Computed values of densities of states near the Fermi level for crystals of two elements

The table lists the densities of states near the Fermi level of 13 crystals of two elements, as calculated with PBE in SIESTA. The geometries used here come from a relaxation carried out beforehand with r2SCAN. The mean atomic masses are obtained from the formulas, not from the calculations.

| crystal | structure | DOS within 0.2 eV of the Fermi level (states/eV per atom) | mean atomic mass (u) |
|---|---|---|---|
| Ta3Al | P6_3/mmc | 1.33 | 142.5 |
| Re3B | Cmcm | 0.57 | 142.4 |
| BaPt5 | P6/mmm | 0.65 | 185.5 |
| Zr3N2 | R-3c | 0.41 | 60.3 |
| AlIr | Pnma | 0.46 | 109.6 |
| WP2 | C2/m | 0.29 | 81.9 |
| NbAl3 | I4/mmm | 0.35 | 43.5 |
| Ga3Pd7 | C2/m | 0.29 | 95.4 |
| RhRu | C2 | 0.97 | 102.0 |
| MgZn2 | C2/c | 0.25 | 51.7 |
| MgPd3 | I4/mmm | 0.84 | 85.9 |
| MgZn2 | cubic Laves | 0.21 | 51.7 |
| V3Ir | Pm-3n | 0.65 | 86.3 |

The density of states near the Fermi level broadly follows the mean atomic mass: where the mean atomic mass is higher, the density of states near the Fermi level is mostly higher too. An exception is found in AlIr and MgPd3: although the mean atomic mass of AlIr is higher (109.6 u against 85.9 u), its density of states near the Fermi level is lower than that of MgPd3 (0.46 states/eV per atom against 0.84 states/eV per atom). The highest density of states near the Fermi level in the table belongs to Ta3Al, at 1.33 states/eV per atom, and the lowest to MgZn2 (cubic Laves), at 0.21 states/eV per atom. Although the mean atomic mass of Ta3Al (142.5 u) is close to that of Re3B (142.4 u), their density of states near the Fermi level differs clearly: 1.33 states/eV per atom against 0.57 states/eV per atom.